# Crystals of space group C2 that contain oxygen: volume per atom and band gap

Here 11 crystals of space group C2 that contain oxygen are set side by side by their volume per atom and band gap. Every value was computed with PBEsol using VASP 6.6.1.

| crystal | volume per atom (Å³) | band gap (eV) |
|---|---|---|
| ZrSi4GeO12 | 14.18 | 4.7 |
| HfSi4GeO12 | 14.15 | 4.7 |
| ZrSi2GeO8 | 17.14 | 4.6 |
| YSc2AlSi4O14 | 11.36 | 4.3 |
| LuScTa2O8 | 11.33 | 3.7 |
| LiAlAs2O7 | 10.91 | 3.2 |
| LiGaAs2O7 | 11.42 | 2.8 |
| Y2NbSbO8 | 12.15 | 2.6 |
| ZrHfTi2O8 | 12.72 | 2.5 |
| La3YTe4O4 | 22.21 | 0.0 |
| V2FeCuO7 | 11.69 | 0.0 |

The band gap and the volume per atom show no clear connection in this table. Taken as a group, the 4 crystals that contain silicon reach an average band gap of 4.6 eV, whereas the rest average 2.1 eV.